# Mean nearest-neighbour distance and lattice parameter b of crystals of space group Fddd

The following values of mean nearest-neighbour distance and lattice parameter b were obtained by calculation for 6 crystals of space group Fddd. All calculations used r2SCAN+rVV10 as implemented in the unnamed plane-wave code.

\begin{tabular}{lrr}
\hline
crystal & mean nearest-neighbour distance (Å) & b (Å) \\
\hline
ScHO & 2.047 & 7.97 \\
AuHO & 1.860 & 8.03 \\
InOF & 2.135 & 8.37 \\
YHO & 2.220 & 8.70 \\
In2Co & 2.645 & 9.43 \\
LaHO & 2.400 & 9.51 \\
\hline
\end{tabular}

As a tendency, the crystals whose lattice parameter b is larger also show a larger mean nearest-neighbour distance. AuHO and ScHO do not follow the tendency. The lattice parameter b is 8.03 Å for AuHO and 7.97 Å for ScHO, so larger for AuHO, while the mean nearest-neighbour distance of AuHO (1.860 Å) is smaller than that of ScHO (2.047 Å). The mean nearest-neighbour distance grows at each step of the series ScHO 2.047 Å, YHO 2.220 Å, LaHO 2.400 Å, in which one element descends its group. The mean nearest-neighbour distance ranges from 1.860 Å for AuHO to 2.645 Å for In2Co.